The following table gives maximum atomic spin moment, density and volume per atom for 13 crystals of space group P4mm. The values were obtained from PBE+D3(BJ) calculations performed with VASP 6.6.1. Mean atomic mass is included as a quantity fixed by the formula, independent of the calculations.

```
crystal      mean atomic mass (u)  max. spin moment of an atom (μB)  density (g/cm³)  volume per atom (Å³)
PrBiTe2Cl2                    113                               1.9              6.8                  27.4
PrBiSe2Cl2                     96                               1.9              6.6                  24.3
CeBiSe2Cl2                     96                               0.8              6.6                  24.4
Fe4Te3Se                       86                               2.0              7.3                  19.6
Mn4Te3Se                       85                               1.7              7.0                  20.3
Fe3Te2Se                       84                               2.1              7.2                  19.3
PrBiS2Cl2                      81                               1.9              6.0                  22.5
Fe4Te3S                        80                               1.9              6.8                  19.4
Fe2AsI                         78                               2.2              6.8                  19.2
TiCuBi2O6                      63                               0.6              7.8                  13.3
Cd3Cu2Sn3O8                    59                               0.1              7.0                  14.1
Fe4TeS3                        56                               0.2              5.6                  16.6
Fe4AsPCl2                      50                               2.3              4.9                  17.0
```

Volume per atom and mean atomic mass broadly go together in this set, with a larger volume per atom usually matched by a higher mean atomic mass. Fe4AsPCl2 and TiCuBi2O6 run against this tendency. The volume per atom of Fe4AsPCl2 is larger (17.0 Å³ against 13.3 Å³), yet its mean atomic mass is lower (50 u against 63 u). PrBiS2Cl2 and Fe4Te3Se also do not follow the trend. The volume per atom is larger for PrBiS2Cl2 (22.5 Å³) than for Fe4Te3Se (19.6 Å³), while the mean atomic mass of PrBiS2Cl2 (81 u) is lower than that of Fe4Te3Se (86 u). Averaged over the 3 crystals that contain praseodymium, the volume per atom is 24.7 Å³. For the remaining crystals the mean is 18.3 Å³. In the series PrBiS2Cl2 22.5 Å³, PrBiSe2Cl2 24.3 Å³, PrBiTe2Cl2 27.4 Å³, where one element moves down its group, the volume per atom rises at each step. Of all entries, the volume per atom is largest for PrBiTe2Cl2, at 27.4 Å³, and smallest for TiCuBi2O6, at 13.3 Å³.